For 10 crystals of space group Fd-3m we calculated formation energy and net spin moment per atom with PBE, using VASP, and collected the results in the table.

```
crystal,formation energy (eV/atom),net moment per atom (μB)
Co3Te4,-0.13,0.000
Nb3Cr3C,-0.18,0.000
Zr3V3C,-0.21,0.000
Na8MnP4,-0.36,0.000
Ni5BiAs,0.05,0.000
CsMo2O6,-2.04,0.107
V3FeCo2C,-0.26,0.205
Cr3Al2NiC,-0.21,0.493
FeNi2Hg3,0.18,0.657
Mn6Ga2NiRh6,-0.23,1.621
```

Of all entries, FeNi2Hg3 has the highest formation energy (0.18 eV/atom) and CsMo2O6 the lowest formation energy (−2.04 eV/atom). Knowing the formation energy of a crystal in this table tells little about its net spin moment per atom.